Results for crystals of space group R-3m: elastic constant C13, birefringence and shear modulus

Here are 7 crystals of space group R-3m with their elastic constant C13, birefringence and shear modulus, calculated with LDA using VASP 6.6.1.

| crystal | C13 (GPa) | birefringence, extraordinary less ordinary index | shear modulus (GPa) |
|---|---|---|---|
| Cs2ICl | 14.20 | 0.00 | 6.31 |
| NaBiF4 | 33.79 | -0.03 | 28.11 |
| LiBiF4 | 42.93 | 0.01 | 20.98 |
| AgBiF4 | 60.29 | 0.07 | 24.84 |
| SrCaO2 | 71.25 | 0.00 | 72.30 |
| SrMgO2 | 74.28 | 0.00 | 65.23 |
| AlCuO2 | 104.63 | -0.36 | 87.72 |

Where the shear modulus is higher, the elastic constant C13 tends to be higher too. NaBiF4 and LiBiF4 go the other way. The shear modulus is 28.11 GPa for NaBiF4 and 20.98 GPa for LiBiF4, so higher for NaBiF4, but the elastic constant C13 of NaBiF4 is lower, 33.79 GPa against 42.93 GPa. The highest shear modulus belongs to AlCuO2 (87.72 GPa), while Cs2ICl has the lowest (6.31 GPa). Taking the 3 crystals that contain oxygen, the mean shear modulus is 75.08 GPa, against 20.06 GPa for the rest.